Computed minimum direct gaps of crystals that contain oxygen

Here we have 10 crystals that contain oxygen. Their minimum direct gaps were computed with HISS+SOC, using the unnamed code. The crystal structures had been relaxed beforehand, using r2SCAN. Unlike the other columns, the mean atomic mass needs no calculation, since the formula fixes it.

```
crystal	structure	minimum direct gap (eV)	mean atomic mass (u)
BaZrO3	cubic perovskite	5.73	55
GaCuO2	R-3m	4.83	41
KTaO3	cubic perovskite	4.78	54
LuCuO2	R-3m	4.66	68
RbTaO3	cubic perovskite	4.45	63
TiGeO4	Pmn2_1	4.14	31
CuPbAsO4	P-1	3.85	59
CsTaO3	cubic perovskite	3.41	72
Ca4Bi2O	I4/mmm	1.48	85
Mg4Bi2O	I4/mmm	0.73	76
```

Looking at the minimum direct gap, BaZrO3 sits at the top with 5.73 eV, while Mg4Bi2O is at the bottom with 0.73 eV. If you compare crystals two at a time, the one with the higher mean atomic mass mostly has the smaller minimum direct gap.

The tendency does not hold for BaZrO3 compared with TiGeO4. Although the mean atomic mass of BaZrO3 is higher, at 55 u against 31 u, its minimum direct gap of 5.73 eV is larger than the 4.14 eV of TiGeO4. A further counterexample: LuCuO2 has a higher mean atomic mass than CuPbAsO4, 68 u compared with 59 u, and still its minimum direct gap (4.66 eV) is larger than that of CuPbAsO4 (3.85 eV). In the series KTaO3 4.78 eV, RbTaO3 4.45 eV, CsTaO3 3.41 eV, only one element changes, moving down its group, and the minimum direct gap falls at every step.